**Data memo: distance to the site's neighbours and substitution energy of carbon-doped crystals**

This table collects distance to the site's neighbours and substitution energy for 13 carbon-doped crystals, all obtained from MACE-MPA-0+D3(BJ) calculations in MACE.

| crystal | crystal structure | defect | mean distance to neighbours (Å) | substitution energy (eV) |
|---|---|---|---|---|
| Y3AlN4 | R-3m | C-doped, cell of 32 atoms | 2.4191 | 3.9 |
| ZrCdN2 | R-3m | C-doped, cell of 28 atoms | 2.3319 | 2.4 |
| Sc2InN3 | P-3m1 | C-doped, cell of 24 atoms | 2.2793 | 2.9 |
| ScAlInN3 | P-3m1 | C-doped, cell of 48 atoms | 2.2692 | 2.6 |
| YScAl2N4 | R-3m | C-doped, cell of 32 atoms | 2.2218 | 3.6 |
| GaIn3N4 | P3m1 | C-doped, cell of 32 atoms | 2.1399 | 2.0 |
| GaInN2 | P3m1 | C-doped, cell of 36 atoms | 2.0665 | 2.5 |
| AlGa2AsP2 | P3m1 | C-doped, cell of 24 atoms | 2.0314 | 1.9 |
| YAl3N4 | P3m1 | C-doped, cell of 32 atoms | 1.9697 | 3.8 |
| GaN | zinc blende | C-doped, cell of 32 atoms | 1.9435 | 2.8 |
| Si2SnN4 | Cc | C-doped, cell of 28 atoms | 1.8194 | 2.5 |
| TiSi5N8 | Pm | C-doped, cell of 28 atoms | 1.8049 | 2.7 |
| Al3B5N8 | Cm | C-doped, cell of 32 atoms | 1.5668 | 3.5 |

The substitution energy ranges from 1.9 eV for C-doped AlGa2AsP2 to 3.9 eV for C-doped Y3AlN4. The substitution energy does not follow the distance to the site's neighbours in any clear way here.

The energies given are for neutral defects. Atoms added or removed are exchanged with the pure elements.